## Computed minimum direct gap, ionisation energy, surface energy and mean nearest-neighbour distance for a set of films with (100) faces that contain arsenic

This table gives calculated minimum direct gap, ionisation energy, surface energy and mean nearest-neighbour distance for 13 films with (100) faces that contain arsenic. The method is PBE, and the program is GPAW 26.7.0.

\begin{tabular}{lrrrrrr}
\hline
crystal & crystal structure & film & minimum direct gap (eV) & ionisation energy (eV) & surface energy (J/m²) & mean nearest-neighbour distance (Å) \\
\hline
GaInSbAs(100) & Pmm2 & 15.3 Å & 0.303 & 4.55 & 0.38 & 2.631 \\
Al2GaAs3(100) & I-4m2 & 6.1 Å & 0.694 & 5.25 & 0.71 & 2.475 \\
In5AsP4(100) & Imm2 & 8.5 Å & 1.133 & 5.16 & 0.56 & 2.561 \\
In2AsN(100) & Pmn2\_1 & 5.8 Å & 0.718 & 5.13 & 0.48 & 2.256 \\
GaAlAs2(100) & Pmn2\_1 & 6.1 Å & 1.316 & 5.36 & 0.60 & 2.466 \\
Ga5Sb2As3(100) & C2 & 9.4 Å & 0.850 & 4.54 & 0.69 & 2.564 \\
Al2Ga3As5(100) & Imm2 & 4.1 Å & 1.770 & 5.40 & 0.50 & 2.429 \\
GaB2As3(100) & Imm2 & 7.2 Å & 0.512 & 5.03 & 0.78 & 2.128 \\
K2PdAs2(100) & Cmcm & 6.6 Å & 0.484 & 1.81 & 0.19 & 2.759 \\
Al3AsP2(100) & I-4m2 & 9.9 Å & 1.146 & 5.52 & 0.83 & 2.380 \\
AlGa2SbAs2(100) & Imm2 & 8.4 Å & 0.740 & 4.80 & 0.54 & 2.514 \\
CdPb2As2(100) & Cmc2\_1 & 9.0 Å & 0.384 & 4.30 & 0.37 & 2.805 \\
GaInAs2(100) & C2 & 8.4 Å & 0.961 & 4.96 & 0.48 & 2.529 \\
\hline
\end{tabular}

The highest ionisation energy belongs to Al3AsP2(100) (5.52 eV), the lowest ionisation energy to K2PdAs2(100) (1.81 eV). The ionisation energy and the mean nearest-neighbour distance tend to move in opposite directions: a higher ionisation energy usually comes with a smaller mean nearest-neighbour distance. Compare GaAlAs2(100) with GaB2As3(100): a higher ionisation energy for GaAlAs2(100) (5.36 eV against 5.03 eV) comes with a larger mean nearest-neighbour distance (2.466 Å against 2.128 Å).